Calculated Young's modulus and Debye temperature of crystals of space group P4mm

Calculated values of the Young's modulus and Debye temperature are given below for 16 crystals of space group P4mm. They were obtained with SevenNet-l3i5, using SevenNet.

```
crystal       Young's modulus (GPa)  elastic Debye temperature (K)
ZnCuSn2O4                      61.0                         266.84
CoNiPtRu3                     196.6                         336.28
AlCoAgPt                      107.3                         255.13
Sr2Li2SeSF2                    72.6                         344.64
Pd6Si5Ge                       39.0                         179.98
MoTeO6                        243.8                         630.14
FeCoPt6                       235.7                         300.00
CeYCu4Si2Ge2                  122.0                         340.68
NbCr2MoN2                     164.7                         414.42
WTeO6                         271.8                         588.75
Cu8Sb3As                       46.4                         189.45
CuBiO2                         33.1                         161.82
SmB5C                         160.0                         527.05
AlAgPtIr                      119.4                         237.10
Fe2Co3Pt3                     206.6                         332.84
TiSnPb2O6                     122.2                         333.87
```

At one end of the range lies MoTeO6, with a Debye temperature of 630.14 K, and at the other end lies CuBiO2, with a Debye temperature of 161.82 K. The Young's modulus tends to be higher where the Debye temperature is higher. Comparison of Sr2Li2SeSF2 with FeCoPt6 shows a departure from this pattern. The Debye temperature of Sr2Li2SeSF2 is higher (344.64 K compared with 300.00 K), whereas its Young's modulus is lower (72.6 GPa compared with 235.7 GPa). CeYCu4Si2Ge2 and Fe2Co3Pt3 constitute a further case in which the tendency is not obeyed. Despite the higher Debye temperature of CeYCu4Si2Ge2 (340.68 K, as against 332.84 K), the Young's modulus calculated for CeYCu4Si2Ge2, 122.0 GPa, is lower than the 206.6 GPa of Fe2Co3Pt3. The mean Debye temperature is 239.70 K among the 4 crystals that contain copper and 373.35 K among the remaining ones.